## A comparison of effective electron mass, mean nearest-neighbour distance and band gap in crystals that contain nitrogen

For this report, 17 crystals that contain nitrogen were studied. Their effective electron mass, mean nearest-neighbour distance and band gap, as calculated with rVV10 in the unnamed code, are shown in the table. The mean atomic mass is included for comparison. It is found from the formula rather than from the calculations.

| crystal | structure | electron mass (mₑ) | mean atomic mass (u) | mean nearest-neighbour distance (Å) | band gap (eV) |
|---|---|---|---|---|---|
| H4CSN2 | P2_12_12 | 1.2 | 9.5 | 1.15 | 2.9 |
| H4CSN2 | Pmc2_1 | 2.2 | 9.5 | 1.15 | 3.1 |
| H7C11N | P2_1/c | 1.5 | 8.1 | 1.17 | 2.0 |
| HgH14C14N2Cl2O | P-1 | 2.7 | 14.6 | 1.26 | 1.9 |
| NiH12C12N2Cl4 | P-1 | 1.0 | 12.4 | 1.29 | 0.6 |
| H2C5S2N2 | P2_1/c | 3.4 | 14.0 | 1.32 | 1.5 |
| AlB2N3 | C2/m | 0.5 | 15.1 | 1.50 | 2.8 |
| AgNO2 | Imm2 | 1.6 | 38.5 | 1.52 | 1.2 |
| GaB2N3 | Fmm2 | 0.6 | 22.2 | 1.53 | 2.9 |
| AlBN2 | Pmma | 0.5 | 16.5 | 1.54 | 2.2 |
| GaB2N3 | R32 | 0.6 | 22.2 | 1.55 | 0.4 |
| B2PN | Amm2 | 0.5 | 16.7 | 1.59 | 1.1 |
| InB2PN2 | Amm2 | 0.4 | 32.6 | 1.62 | 0.5 |
| Al2B2AsN3 | Pmm2 | 0.4 | 24.1 | 1.70 | 1.1 |
| ScGaBN3 | Amm2 | 0.4 | 27.9 | 1.70 | 0.9 |
| B6P5N | P-62m | 0.2 | 19.5 | 1.73 | 0.4 |
| AlBPN | P-6m2 | 0.2 | 20.7 | 1.83 | 0.8 |

As a rough trend, the band gap is smaller for crystals whose mean nearest-neighbour distance is larger. AlBN2 departs from this tendency: its mean nearest-neighbour distance is larger than that of NiH12C12N2Cl4 (1.54 Å against 1.29 Å), yet its band gap is larger (2.2 eV against 0.6 eV).

Although the mean nearest-neighbour distance of H4CSN2 (Pmc2_1) (1.15 Å) is almost equal to that of H7C11N (1.17 Å), the band gap differs clearly: 3.1 eV against 2.0 eV. The mean band gap is 2.5 eV for the 3 crystals that contain sulfur and 1.3 eV for the others.